### The Young's modulus, entropy at 298 K and minimum optical phonon frequency of crystals of space group Pa-3

This table collects the calculated Young's modulus, entropy at 298 K and minimum optical phonon frequency of 12 crystals of space group Pa-3. All values come from PBEsol calculations carried out in Quantum ESPRESSO 7.5.

\begin{tabular}{lrrr}
\hline
crystal & Young's modulus (GPa) & entropy at 298 K (J/(K·mol of atoms)) & min. optical phonon at Γ (cm⁻¹) \\
\hline
AuSb2 & 77 & 44.7 & 40 \\
PdAs2 & 144 & 30.8 & 91 \\
PtSb2 & 159 & 37.0 & 74 \\
RuTe2 & 207 & 32.1 & 101 \\
PtAs2 & 231 & 29.7 & 101 \\
RuSe2 & 256 & 26.8 & 136 \\
SnO2 & 273 & 18.5 & 95 \\
OsSe2 & 286 & 28.2 & 121 \\
RuS2 & 326 & 18.6 & 179 \\
OsS2 & 365 & 20.1 & 142 \\
GeO2 & 384 & 14.2 & 177 \\
SiO2 & 552 & 8.6 & 321 \\
\hline
\end{tabular}

At 552 GPa, the Young's modulus of SiO2 is the highest in the table. The Young's modulus of AuSb2, at 77 GPa, is the lowest. On the whole, a higher Young's modulus goes with a lower entropy at 298 K.

OsS2 is an exception: its Young's modulus is higher than that of SnO2 (365 GPa against 273 GPa), yet its entropy at 298 K is higher (20.1 J/(K·mol of atoms) against 18.5 J/(K·mol of atoms)). For the 3 crystals that contain oxygen, the Young's modulus averages 403 GPa. The remaining entries average 228 GPa. The Young's modulus drops with every step down the group, as the series RuS2 326 GPa, RuSe2 256 GPa, RuTe2 207 GPa shows.